# Calculated maximum zone-centre phonon frequency without LO shift, density and formation energy of crystals that contain titanium

The following table gives the calculated maximum zone-centre phonon frequency without LO shift, density and formation energy of 9 crystals that contain titanium. The calculations were carried out with MACE-MPA-0 in MACE 0.3.16.

```
crystal     structure  max. phonon at Γ, no LO shift (cm⁻¹)  density (g/cm³)  formation energy (eV/atom)
Ti2VMn2Zn3       Amm2                                   228            6.560                     -0.0802
TiVFe2         P4/mmm                                   325            7.072                     -0.2670
TiPt7Si8           Pm                                   364           11.163                     -0.6684
TiPt4Si3           Pm                                   366           11.977                     -0.6805
TiMoN             R3m                                   492            7.264                     -0.8290
TiSnPb2O6          Pm                                   678            8.189                     -1.9971
Sr3Ti2SnO9       Cmmm                                   774            5.394                     -2.9691
SrEuTi2O6       I-42m                                   753            5.857                     -3.2983
Y2ScTiO6         I4/m                                   694            5.039                     -3.3872
```

- In general, a higher formation energy is accompanied by a lower maximum zone-centre phonon frequency without LO shift, although the relation is not strict.
- The tendency does not hold for Sr3Ti2SnO9 and Y2ScTiO6. Here Sr3Ti2SnO9 has the higher formation energy (-2.9691 eV/atom, against -3.3872 eV/atom for Y2ScTiO6), but its maximum zone-centre phonon frequency without LO shift, 774 cm⁻¹, is higher than the 694 cm⁻¹ found for Y2ScTiO6.
- Of the crystals listed, 4 contain oxygen. Their mean maximum zone-centre phonon frequency without LO shift is 725 cm⁻¹, against 355 cm⁻¹ for the others.
- The maximum zone-centre phonon frequency without LO shift ranges from 228 cm⁻¹ for Ti2VMn2Zn3 to 774 cm⁻¹ for Sr3Ti2SnO9.